Listed here are 9 oxygen vacancies in crystals that contain oxygen with their outward shift of the neighbours and gap between filled and empty levels. I obtained every value from r2SCAN calculations run in VASP 6.6.1.

| crystal | crystal structure | defect | mean outward shift of neighbours (Å) | gap between filled and empty levels (eV) |
|---|---|---|---|---|
| MgZn4O5 | Cm | O vacancy (site 1 of 5), cell of 29 atoms | -0.2 | 2.47 |
| Si3SnO8 | C2 | O vacancy (site 1 of 4), cell of 23 atoms | -0.3 | 3.86 |
| La2LuY3O9 | P3m1 | O vacancy (site 6 of 9), cell of 44 atoms | 0.0 | 1.27 |
| Ta8Ag2O21 | C2/m | O vacancy (site 1 of 8), cell of 30 atoms | -0.3 | 1.28 |
| GeSn3O8 | Pmmm | O vacancy (site 3 of 4), cell of 23 atoms | -0.1 | 1.17 |
| ZrSiO4 | I4_1/a | O vacancy, cell of 23 atoms | -0.2 | 2.52 |
| SiO2 | P2_13 | O vacancy (site 1 of 2), cell of 23 atoms | -0.3 | 6.18 |
| ZrTiPb2O6 | P4mm | O vacancy (next to 2 Ti), cell of 29 atoms | 0.2 | 0.55 |
| ZrHf2TiO8 | Cmmm | O vacancy (next to 2 Hf and 1 Zr), cell of 23 atoms | 0.0 | 0.38 |

The O vacancy in SiO2 has the largest gap between filled and empty levels in the table, at 6.18 eV, and the O vacancy in ZrHf2TiO8 the smallest, at 0.38 eV. On the whole, the outward shift of the neighbours falls as the gap between filled and empty levels rises, though not for every pair. The O vacancy in ZrSiO4 and the O vacancy in Ta8Ag2O21 go against this: the O vacancy in ZrSiO4 has the larger gap between filled and empty levels of the two (2.52 eV against 1.28 eV), yet its outward shift of the neighbours is larger (-0.2 Å against -0.3 Å).